# Density of states near the Fermi level, change in volume per atom and distance to the site's neighbours calculated for aluminium-doped crystals that contain germanium

Using GPAW, the density of states near the Fermi level, change in volume per atom and distance to the site's neighbours of the 17 aluminium-doped crystals that contain germanium collected in this table were computed with PBEsol.

```
crystal    crystal structure                      defect  DOS within 0.4 eV of the Fermi level (states/eV per atom)  change in volume (%)  mean distance to neighbours (Å)
Ge2PbC3                 P3m1  Al-doped, cell of 24 atoms                                                       0.21                -2.469                             2.02
SiGe2Sn                  R3m  Al-doped, cell of 28 atoms                                                       0.12                -1.611                             2.46
Si3Ge4Sn                P3m1  Al-doped, cell of 32 atoms                                                       0.09                -1.319                             2.44
Si4GeC                  P3m1  Al-doped, cell of 24 atoms                                                       0.16                -0.954                             1.97
Cu3Ge                  P-6m2  Al-doped, cell of 36 atoms                                                       0.33                -0.379                             2.63
Ge                      Ia-3  Al-doped, cell of 32 atoms                                                       0.19                -0.201                             2.50
WGe2                  I4/mmm  Al-doped, cell of 27 atoms                                                       0.27                -0.160                             2.71
TaGe2                 P6_222  Al-doped, cell of 27 atoms                                                       0.32                -0.066                             2.77
TaWSi2Ge2               Amm2  Al-doped, cell of 36 atoms                                                       0.28                 0.077                             2.70
SiGe2Pb                  R3m  Al-doped, cell of 28 atoms                                                       0.16                 0.184                             2.52
Hf3Ge2                P4/mbm  Al-doped, cell of 30 atoms                                                       0.65                 0.357                             2.78
WSiGe                   C2/m  Al-doped, cell of 36 atoms                                                       0.20                 0.387                             2.68
Si6Ge5C                 P3m1  Al-doped, cell of 36 atoms                                                       0.12                 0.413                             2.42
Si5Ge2Sn                P3m1  Al-doped, cell of 32 atoms                                                       0.10                 0.426                             2.42
Si4Ge5Sn                 R3m  Al-doped, cell of 30 atoms                                                       0.11                 0.593                             2.47
Ge5C                   I-4m2  Al-doped, cell of 30 atoms                                                       0.15                 3.736                             2.55
Ge3C                   P-4m2  Al-doped, cell of 32 atoms                                                       0.13                 4.556                             2.38
```

In most cases, a larger distance to the site's neighbours goes together with a higher density of states near the Fermi level. An exception is Al-doped Si4Ge5Sn: its distance to the site's neighbours (2.47 Å) is larger than that of Al-doped Ge2PbC3 (2.02 Å), yet its density of states near the Fermi level, 0.11 states/eV per atom, is lower than that of Al-doped Ge2PbC3 (0.21 states/eV per atom). The lowest density of states near the Fermi level is found for Al-doped Si3Ge4Sn (0.09 states/eV per atom), the highest density of states near the Fermi level for Al-doped Hf3Ge2 (0.65 states/eV per atom).